# Films that contain platinum: calculated density of states near the Fermi level, surface energy and work function

We consider 11 films that contain platinum. Their density of states near the Fermi level, surface energy and work function were calculated at the PBEsol level with GPAW and are listed in the table.

\begin{tabular}{lrrrrr}
\hline
crystal & crystal structure & film & DOS within 0.2 eV of the Fermi level (states/eV per atom) & surface energy (J/m²) & work function (eV) \\
\hline
PtRu2(001) & Immm & 4.1 Å & 1.734 & 3.4 & 4.3 \\
Fe3Ni2Pt(100) & C2/m & 7.7 Å & 0.931 & 2.6 & 4.3 \\
FePt(101) & P4/mmm & 13.1 Å & 0.812 & 2.1 & 5.1 \\
Pd2Pt3(001) & C2/m & 8.7 Å & 1.754 & 2.0 & 5.0 \\
Al5Ni4Pt(110) & P4/mmm & 4.1 Å & 0.724 & 1.8 & 4.9 \\
PtGe2(100) & Pnnm & 14.4 Å & 0.449 & 1.7 & 4.8 \\
NiPtSiGe(100) & Pmn2\_1 & 7.0 Å & 0.469 & 1.7 & 4.8 \\
Li2Pt3B(001) & P4\_332 & 10.1 Å & 0.267 & 1.6 & 4.4 \\
PtTe(11-20) & R-3m & 6.0 Å & 0.691 & 1.1 & 4.7 \\
Sr2CdPt2(100) & Immm & 6.8 Å & 0.365 & 0.9 & 3.2 \\
Al4Pt(110) & I4/m & 13.1 Å & 0.396 & 0.8 & 4.4 \\
\hline
\end{tabular}

- Crystals with a higher density of states near the Fermi level tend to have a higher surface energy as well, although the trend is not strict.
- An example that departs from the trend is Pd2Pt3(001). Its density of states near the Fermi level of 1.754 states/eV per atom lies above the 0.931 states/eV per atom of Fe3Ni2Pt(100), yet its surface energy is lower: 2.0 J/m² against 2.6 J/m².
- The tendency likewise fails for PtTe(11-20) and PtGe2(100). At 0.691 states/eV per atom, the density of states near the Fermi level of PtTe(11-20) is higher than the 0.449 states/eV per atom of PtGe2(100), while its surface energy, at 1.1 J/m², is lower than that of PtGe2(100) (1.7 J/m²).
- The density of states near the Fermi level hardly distinguishes PtRu2(001) from Pd2Pt3(001), with 1.734 states/eV per atom and 1.754 states/eV per atom. Their surface energies, however, are 3.4 J/m² and 2.0 J/m².
- The surface energy ranges from 0.8 J/m² for Al4Pt(110) to 3.4 J/m² for PtRu2(001).